Crystals that contain aluminium: effective hole mass and effective electron mass

For 8 crystals that contain aluminium, effective hole mass and effective electron mass were calculated with mTASK using VASP 6.6.1. The results are listed below. Crystal structures were relaxed beforehand with HSE06. The mean atomic mass needs no calculation. It is fixed by the formula.

| crystal | structure | mean atomic mass (u) | hole mass (mₑ) | electron mass (mₑ) |
|---|---|---|---|---|
| ZrAl2PbO6 | R32 | 44.84 | 1.3 | 1.3 |
| Al2GaBiO6 | R3 | 42.87 | 1.7 | 0.6 |
| Sc2AlN3 | I4/mmm | 26.49 | 0.3 | 0.3 |
| NaAlHg2S4 | I-42m | 72.42 | 0.7 | 0.2 |
| AlCd2AgTe4 | I-42m | 108.76 | 0.5 | 0.2 |
| AlCdAgHgTe4 | I-4 | 119.78 | 0.4 | 0.1 |
| ScAlGa4In2As8 | Pm | 73.74 | 0.3 | 0.1 |
| AlAgHg2Te4 | I-42m | 130.80 | 0.3 | 0.1 |

Crystals with a larger effective hole mass mostly have a larger effective electron mass as well. An exception: AlCdAgHgTe4 has an effective hole mass of 0.4 mₑ against 0.3 mₑ for Sc2AlN3, so the larger value, but an effective electron mass of 0.1 mₑ against 0.3 mₑ, which is smaller.

Not every crystal here is known to be makeable, since calculations of this kind do not show that. Some exist only on paper.